## Screening films that contain platinum by maximum atomic spin moment, surface energy and density of states near the Fermi level

The table below lists the maximum atomic spin moment, surface energy and density of states near the Fermi level of 15 films that contain platinum, calculated with PBEsol in FLEUR.

```
crystal        crystal structure   film  max. spin moment of an atom (μB)  surface energy (J/m²)  DOS within 0.2 eV of the Fermi level (states/eV per atom)
NiPt(110)                 P4/mmm  7.6 Å                              0.78                  2.437                                                       1.63
Ni3Pt(111)            Cu3Au type  6.2 Å                              0.81                  2.143                                                       1.82
Co3Pt(111)            Cu3Au type  4.2 Å                              1.82                  2.171                                                       1.04
CoNiPt2(110)                Pmmm  8.6 Å                              1.98                  2.043                                                       1.20
CoNi2Pt3(110)             P4/mmm  7.5 Å                              2.02                  2.464                                                       1.39
CoPt(110)                 P4/mmm  9.4 Å                              2.03                  2.602                                                       1.41
Fe3Pt(111)            Cu3Au type  6.4 Å                              2.83                  2.272                                                       1.30
Fe2NiPt(110)                Pmmm  6.3 Å                              2.86                  2.229                                                       0.85
FeNi2Pt(110)                Pmmm  6.3 Å                              3.00                  2.083                                                       1.02
FePt(101)                 P4/mmm  6.5 Å                              3.01                  2.113                                                       0.92
FeCoPt2(110)                Pmmm  8.7 Å                              3.06                  2.052                                                       0.97
FeCo2Pt3(110)             P4/mmm  7.5 Å                              3.11                  2.553                                                       1.24
FeNiPt2(110)                Pmmm  6.5 Å                              3.12                  2.037                                                       1.07
Fe2PdPt(100)              I4/mmm  7.6 Å                              3.12                  2.358                                                       0.99
Mn2PdPt(110)                Pmmm  8.9 Å                              3.95                  1.617                                                       0.46
```

There is a general trend for the density of states near the Fermi level to fall as the maximum atomic spin moment rises, although it does not hold for every crystal. The rule does not hold for every pair. Although FeNiPt2(110) has the larger maximum atomic spin moment (3.12 μB, compared with 2.86 μB for Fe2NiPt(110)), its density of states near the Fermi level of 1.07 states/eV per atom is higher than the 0.85 states/eV per atom of Fe2NiPt(110). Among the crystals that contain iron, 8 in number, the mean maximum atomic spin moment is 3.01 μB, against 1.91 μB among the others.